## Crystals of space group C2: Poisson's ratio, Debye temperature, longitudinal speed of sound and minimum optical phonon frequency

We take 12 crystals of space group C2 and compare their Poisson's ratio, Debye temperature, longitudinal speed of sound and minimum optical phonon frequency, calculated with PET-OMat-S using UPET.

| crystal | Poisson's ratio | elastic Debye temperature (K) | longitudinal speed of sound (km/s) | min. optical phonon at Γ (cm⁻¹) |
|---|---|---|---|---|
| Cu6TeSCl2 | 0.39 | 208.6 | 3.9 | 18.2 |
| In2CuAuSn6 | 0.37 | 148.4 | 2.9 | 37.6 |
| In2SeS2 | 0.37 | 223.9 | 4.2 | 47.7 |
| Zr2HfO6 | 0.35 | 193.8 | 3.6 | 30.2 |
| Mg4Hg2Te4SeS | 0.34 | 175.9 | 3.4 | 18.3 |
| In2CoAuSn6 | 0.32 | 183.2 | 3.1 | 43.5 |
| Na2HfWO6 | 0.31 | 303.6 | 4.2 | 92.2 |
| Al2Ga2P3Cl3 | 0.29 | 353.8 | 5.4 | 84.3 |
| Zn2Sn2As3P | 0.26 | 277.0 | 4.3 | 62.8 |
| Si3Ge3N8 | 0.25 | 790.0 | 9.2 | 180.6 |
| ZrWSi2Ge2 | 0.22 | 462.3 | 5.9 | 102.4 |
| HfV2O6 | 0.14 | 186.7 | 2.4 | 54.4 |

Crystals with a higher Debye temperature tend to have a higher minimum optical phonon frequency as well, though not in every case. Cu6TeSCl2 breaks this: its Debye temperature is higher than that of In2CuAuSn6, 208.6 K against 148.4 K, yet its minimum optical phonon frequency is lower, 18.2 cm⁻¹ against 37.6 cm⁻¹. For the 3 crystals that contain sulfur, the mean minimum optical phonon frequency comes to 28.1 cm⁻¹. The others average 76.4 cm⁻¹.